The following values are calculated, not measured: change in volume per atom, distance to the site's neighbours and density of states near the Fermi level for 13 point defects in crystals that contain tin, obtained with PBEsol in GPAW 26.7.0.

| crystal | crystal structure | defect | change in volume (%) | mean distance to neighbours (Å) | DOS within 0.4 eV of the Fermi level (states/eV per atom) |
|---|---|---|---|---|---|
| GeSn3C2 | P6_3mc | 5.56% Ga | −1.7 | 2.151 | 0.21 |
| SnTe2 | Pa-3 | Br-doped, cell of 24 atoms | −1.5 | 3.121 | 0.29 |
| Cu5AuSn2 | Amm2 | 12.5% As | −0.9 | 2.760 | 0.27 |
| CuAuSn2 | P3m1 | 16.7% In | −0.7 | 2.717 | 0.34 |
| GeSn | P3m1 | In-doped, cell of 24 atoms | −0.7 | 2.745 | 0.15 |
| CdSn2As2 | R-3m | 25% Mg | −0.2 | 2.840 | 0.28 |
| Si2GeSnC2 | P3m1 | 25% Ga | −0.1 | 2.413 | 0.16 |
| SiGe2Sn | P3m1 | As-doped, cell of 36 atoms | 0.2 | 2.599 | 0.16 |
| Si2Ge5Sn | P3m1 | Sb-doped, cell of 32 atoms | 0.3 | 2.632 | 0.18 |
| SnGeSiC | R3m | N-doped, cell of 28 atoms | 0.4 | 1.832 | 0.13 |
| LiAuSn2 | P-3m1 | Cd-doped, cell of 36 atoms | 1.3 | 2.949 | 0.34 |
| SrLiSn | P6_3/mmc | 25% In | 1.4 | 2.938 | 0.30 |
| Si4GeSn2C5 | P3m1 | 25% Bi | 16.9 | 2.247 | 0.06 |

At the upper end of the change in volume per atom values is Si4GeSn2C5 with 25% Bi with 16.9 %. At the lower end is GeSn3C2 with 5.56% Ga with −1.7 %. In this set of crystals, the density of states near the Fermi level and the change in volume per atom do not appear to be related in any clear way.